For 13 crystals of space group R3m that contain sulfur, the volume per atom, formation energy and density were computed at the PBE level in VASP 6.6.1 and are listed here.

| crystal | volume per atom (Å³) | formation energy (eV/atom) | density (g/cm³) |
|---|---|---|---|
| CoAgSO | 13.3 | -0.3466 | 6.73 |
| Zn7SeS6 | 20.7 | -0.7842 | 4.19 |
| Mg2Pb3SeS4 | 23.9 | -0.8247 | 6.10 |
| KNbS3 | 24.2 | -0.9757 | 3.14 |
| MgCd4S5 | 25.5 | -0.7880 | 4.12 |
| Cd7SeS6 | 26.6 | -0.6288 | 4.72 |
| Hg7SeS6 | 27.5 | -0.1324 | 7.21 |
| Sn4Se7S | 27.7 | -0.3318 | 5.29 |
| Hg7Se5S2 | 29.7 | -0.1741 | 7.44 |
| Pb4TeSeS2 | 29.8 | -0.5038 | 7.67 |
| Zn5Cd2Te6S | 30.0 | -0.4531 | 5.34 |
| ZnCd4Te3S2 | 30.6 | -0.4910 | 5.21 |
| Hg3Pb5Se4S4 | 34.3 | -0.2986 | 6.29 |

On the whole, the formation energy tended to be higher where the density was higher. Pb4TeSeS2 and Sn4Se7S went against the tendency. The density was higher for Pb4TeSeS2 (7.67 g/cm³) than for Sn4Se7S (5.29 g/cm³), while the formation energy of Pb4TeSeS2 (-0.5038 eV/atom) was lower than that of Sn4Se7S (-0.3318 eV/atom). We split the table into the 3 crystals that contain mercury and the rest. Their mean densities were 6.98 g/cm³ and 5.25 g/cm³.

It was not shown by these calculations that all the crystals can be made. Some of them are only on paper.